Computed Poisson's ratio, Young's modulus and volume per atom for a set of crystals of three elements

Below are 11 crystals of three elements with their Poisson's ratio, Young's modulus and volume per atom. All values were calculated with PET-OMat-S using UPET.

| crystal | structure | Poisson's ratio | Young's modulus (GPa) | volume per atom (Å³) |
|---|---|---|---|---|
| TiNi4Mo | F-43m | 0.298 | 238 | 12.4 |
| MgHfSe3 | R-3 | 0.315 | 66 | 24.3 |
| Ta5VC6 | C2/m | 0.267 | 431 | 10.9 |
| Mg4CdO5 | I-4m2 | 0.330 | 111 | 13.1 |
| ZrVF6 | Fm-3m | 0.306 | 83 | 17.7 |
| YScN2 | P-3m1 | 0.199 | 308 | 13.1 |
| NbInPt | half-Heusler | 0.325 | 153 | 20.7 |
| HfVNi4 | Pmmn | 0.346 | 160 | 12.9 |
| SiGe2Sn | P-4m2 | 0.237 | 87 | 25.7 |
| Zr2TaP3 | I4/mmm | 0.294 | 182 | 17.7 |
| Si8SnC3 | Cm | 0.258 | 96 | 17.4 |

The highest Poisson's ratio in the table belongs to HfVNi4 (0.346), the lowest to YScN2 (0.199). Here Young's modulus and Poisson's ratio vary without a clear connection.